**Summary of computed density and elastic constant C33 for crystals of space group R32 that contain oxygen**

Calculations with rigid-ion Morse, carried out in LAMMPS 22 Jul 2025, gave the density and elastic constant C33 of 12 crystals of space group R32 that contain oxygen shown in the table.

\begin{tabular}{lrr}
\hline
crystal & density (g/cm³) & C33 (GPa) \\
\hline
SiO2 & 2.1 & 243.61 \\
GeO2 & 2.9 & 190.90 \\
MgSiO3 & 3.7 & 457.03 \\
ScAlO3 & 3.9 & 375.28 \\
Ca6Ti2ZnCoO12 & 4.1 & 279.70 \\
ScFeO3 & 4.6 & 322.77 \\
AlFeO3 & 4.9 & 421.05 \\
MgGeO3 & 4.9 & 401.56 \\
ZnSiO3 & 5.2 & 473.02 \\
MnSnO3 & 6.1 & 256.26 \\
CoSnO3 & 6.6 & 276.65 \\
ZnSnO3 & 6.9 & 285.69 \\
\hline
\end{tabular}

Of the crystals in the table, ZnSnO3 had the highest density (6.9 g/cm³) and SiO2 the lowest density (2.1 g/cm³). Within this table, the elastic constant C33 could not be predicted from the density.